For 9 crystals that contain beryllium, the band gaps given below were calculated with MS2 using VASP. The calculations start from structures that had already been relaxed with r2SCAN. The mean atomic mass is determined by the formula and is independent of the calculations.

| crystal | structure | mean atomic mass (u) | band gap (eV) |
|---|---|---|---|
| TaBe2SbAs4 | Pmm2 | 77.55 | 0.000 |
| BeAg2PbS4 | I-42m | 70.02 | 0.000 |
| HfBeAg2S4 | I-42m | 66.44 | 1.986 |
| BeAg2SnS4 | I-42m | 58.96 | 0.728 |
| BeAg2GeS4 | I-42m | 53.20 | 1.114 |
| CsNaBeF4 | P6_3 | 34.41 | 6.863 |
| NaBeAgF4 | P6_3 | 30.84 | 2.692 |
| RbNaBeF4 | P6_3 | 27.64 | 6.750 |
| KNaBeF4 | P6_3 | 21.01 | 6.694 |

Where the band gap is larger, the mean atomic mass is usually lower. Take CsNaBeF4 and KNaBeF4. The band gap of CsNaBeF4 is larger, 6.863 eV against 6.694 eV, but its mean atomic mass, 34.41 u, is higher than that of KNaBeF4, 21.01 u. In the series KNaBeF4 6.694 eV, RbNaBeF4 6.750 eV, CsNaBeF4 6.863 eV, where one element moves down its group of the periodic table, the band gap rises at each step.